**Point defects in crystals that contain molybdenum: calculated distance to the site's neighbours and change in volume per atom**

The following table summarizes the distance to the site's neighbours and change in volume per atom of 12 point defects in crystals that contain molybdenum, as calculated with GPAW at the PBE level.

```
crystal     crystal structure                      defect  mean distance to neighbours (Å)  change in volume (%)
Al10WMo                  P312  Sn-doped, cell of 36 atoms                            2.865                   1.4
Mo3Ge                   Pm-3n  Ga-doped, cell of 32 atoms                            2.774                   0.0
Mo                        bcc                    3.12% Ta                            2.762                   0.5
MoGe2                  I4/mmm  Re-doped, cell of 27 atoms                            2.732                  -0.2
WMo2Si6                  C222                      25% Ta                            2.659                   1.3
MoSi2                  I4/mmm                    11.1% Ta                            2.650                   1.0
Li2MoSiTe6                 Cm  Se-doped, cell of 30 atoms                            2.548                  -1.1
TaMo2C3                 P-6m2                     16.7% S                            2.499                   5.6
MoP2                 P6_3/mmc  Ta-doped, cell of 24 atoms                            2.469                   0.8
W2MoN3                 Pmn2_1                     8.33% O                            2.317                   1.5
TaMoN2                   P3m1                       25% C                            2.210                   1.4
W3MoO12                  Amm2   N-doped, cell of 32 atoms                            1.708                   0.2
```

The distance to the site's neighbours ranges from 1.708 Å for N-doped W3MoO12 to 2.865 Å for Sn-doped Al10WMo. Within this set, the distance to the site's neighbours and the change in volume per atom appear to be unrelated. For TaMo2C3 with 16.7% S and Ta-doped MoP2, the distance to the site's neighbours is practically identical, at 2.499 Å and 2.469 Å, whereas the change in volume per atom differs markedly, at 5.6 % and 0.8 %.